**The band gaps of crystals that contain gallium**

The table lists the band gaps of 19 crystals that contain gallium, calculated with revPBE in ABINIT 10.8.3. The structures used here come from an earlier relaxation with PBE. The mean atomic mass is not a result of the calculations. It follows directly from the chemical formula.

| crystal | mean atomic mass (u) | band gap (eV) |
|---|---|---|
| GaInSbAs (P3m1) | 95.31 | 0.000 |
| Ga2In2SbAs2P (C2) | 83.96 | 0.000 |
| GaIn3As3N (Pm) | 81.62 | 0.000 |
| GaAs (zinc blende) | 72.32 | 0.237 |
| GaInAsN (P3m1) | 68.37 | 0.000 |
| CsGaS2 (C2/c) | 66.69 | 3.186 |
| AlGa5As5P (P3m1) | 65.10 | 0.564 |
| GaAlAs2 (R3m) | 61.64 | 0.745 |
| AgGaS2 (I-42d) | 60.43 | 1.014 |
| GaP (zinc blende) | 50.35 | 1.650 |
| AlGa3P4 (P-43m) | 45.01 | 1.706 |
| Al2GaAsP2 (P3m1) | 43.43 | 1.554 |
| GaAlP2 (P-4m2) | 39.66 | 1.697 |
| GaAlP2 (F-43m) | 39.66 | 1.618 |
| ScGa2InO6 (R3) | 39.52 | 2.695 |
| AlGa2N3 (P3m1) | 34.74 | 2.155 |
| Al3GaP4 (P-43m) | 34.32 | 1.728 |
| Sc3GaN4 (Pm) | 32.58 | 1.234 |
| GaAl3N4 (Pm) | 25.84 | 3.470 |

The mean atomic mass mostly runs against the band gap: crystals with a larger band gap generally show a lower mean atomic mass. Compare CsGaS2 with Sc3GaN4: the band gap is larger for CsGaS2 (3.186 eV) than for Sc3GaN4 (1.234 eV), while the mean atomic mass of CsGaS2 (66.69 u) is higher than that of Sc3GaN4 (32.58 u). This is an exception to the tendency. Among the crystals, 8 contain arsenic. Their mean band gap is 0.388 eV, while the other crystals have a mean of 2.014 eV.